# Calculated values of formation energy, density of states near the Fermi level, maximum atomic spin moment and density for crystals of space group P4mm

The table lists the formation energy, density of states near the Fermi level, maximum atomic spin moment and density of 9 crystals of space group P4mm, which we calculate with PBEsol in GPAW.

| crystal | formation energy (eV/atom) | DOS within 0.2 eV of the Fermi level (states/eV per atom) | max. spin moment of an atom (μB) | density (g/cm³) |
|---|---|---|---|---|
| Ti2Nb2Cu5Ag | 0.029 | 0.745 | 0.19 | 8.20 |
| HfTiCu3 | -0.137 | 0.507 | 0.21 | 9.62 |
| TiVCd3Cu3 | 0.156 | 0.744 | 0.29 | 8.38 |
| TiVCu3Pb3 | 0.283 | 0.792 | 1.86 | 10.55 |
| InFeCuMo | 0.350 | 0.799 | 2.16 | 9.41 |
| HfFeCoNi | -0.152 | 0.960 | 2.57 | 11.10 |
| FeCo2Ni2Pt3 | -0.045 | 1.252 | 2.71 | 14.58 |
| Mn3GaCo3Pb | 0.199 | 1.178 | 2.90 | 9.91 |
| MnFeNiPd | 0.022 | 0.724 | 3.34 | 9.12 |

Crystals with a higher density of states near the Fermi level mostly have a higher density as well. Ti2Nb2Cu5Ag and HfTiCu3 go against this tendency. The density of states near the Fermi level of Ti2Nb2Cu5Ag is higher (0.745 states/eV per atom against 0.507 states/eV per atom), yet its density is lower (8.20 g/cm³ against 9.62 g/cm³). Averaged over the 3 crystals that contain cobalt, the density is 11.86 g/cm³, against 9.21 g/cm³ for the remaining crystals.